### Distance to the site's neighbours and change in volume per atom of point defects in crystals that contain silicon

Below are distance to the site's neighbours and change in volume per atom for 12 point defects in crystals that contain silicon. The values come from PET-OMat-S calculations run in UPET.

```
crystal     crystal structure                                                             defect  mean distance to neighbours (Å)  change in volume (%)
Ti7NbSi8                 Pmmm                                         Zr-doped, cell of 32 atoms                            2.904                 2.289
Ti2Si3Ge                 C222                                         Ga-doped, cell of 24 atoms                            2.883                 0.998
CdCu2SiTe4              I-42m                                         Bi-doped, cell of 32 atoms                            2.716                 0.504
NiPt3Si4                   Pm                                                           6.25% As                            2.651                 1.028
Ir4Si3Ge               Pmc2_1                                                           8.33% As                            2.634                 0.755
NaAlSi                   Cmme  Cu-doped, −1% biaxial strain in the (110) plane, cell of 24 atoms                            2.458                -0.199
Co3NiSi8                 Cmmm                                         Ru-doped, cell of 24 atoms                            2.414                 3.431
SiC                       R3m                                                            14.3% B                            2.009                 2.921
SiO2                       C2                                                           12.5% Ag                            1.984                -2.990
TiSiC2                   P3m1                                                            4.17% N                            1.972                -0.514
Si2GeSnO8                  Pm                                                             25% Al                            1.925                 2.040
Ge2SiN4                    Pm                                          C-doped, cell of 28 atoms                            1.859                 0.945
```

No clear link between distance to the site's neighbours and change in volume per atom appears here. Compare SiC with 14.3% B (distance to the site's neighbours 2.009 Å, change in volume per atom 2.921 %) with TiSiC2 with 4.17% N (distance to the site's neighbours 1.972 Å, change in volume per atom -0.514 %). Close in the first, clearly apart in the second.